Values of densities of states near the Fermi level for crystals that contain nitrogen

Calculations with PBE+D2 in Quantum ESPRESSO gave densities of states near the Fermi level for 11 crystals that contain nitrogen. The table collects the results. Relaxation of the structures was done separately, with PBEsol. Unlike the other columns, the mean atomic mass follows directly from the formula.

```
crystal     structure  DOS within 0.2 eV of the Fermi level (states/eV per atom)  mean atomic mass (u)
CrN         rock salt                                                      1.179                  33.0
Co8GeN          P-42m                                                      1.040                  55.8
Co8SiN          P-42m                                                      0.991                  51.4
NbMoN2          P-6m2                                                      0.449                  54.2
Ti2Mo2CN3        Imm2                                                      0.358                  42.7
NbN         NiAs type                                                      0.200                  53.5
Ga2AsN            R3m                                                      0.136                  57.1
GaBSbN           P3m1                                                      0.128                  54.1
AlIn3As2N2         Pm                                                      0.120                  68.7
Ga2PN             R3m                                                      0.075                  46.1
ScN         rock salt                                                      0.022                  29.5
```

- In this table the mean atomic mass and the density of states near the Fermi level show no clear relation.
- Of the crystals in the table, CrN has the highest density of states near the Fermi level, at 1.179 states/eV per atom. The lowest density of states near the Fermi level belongs to ScN, at 0.022 states/eV per atom.
- Averaged over the 3 crystals that contain gallium, the density of states near the Fermi level is 0.113 states/eV per atom. Averaged over the others, it is 0.545 states/eV per atom.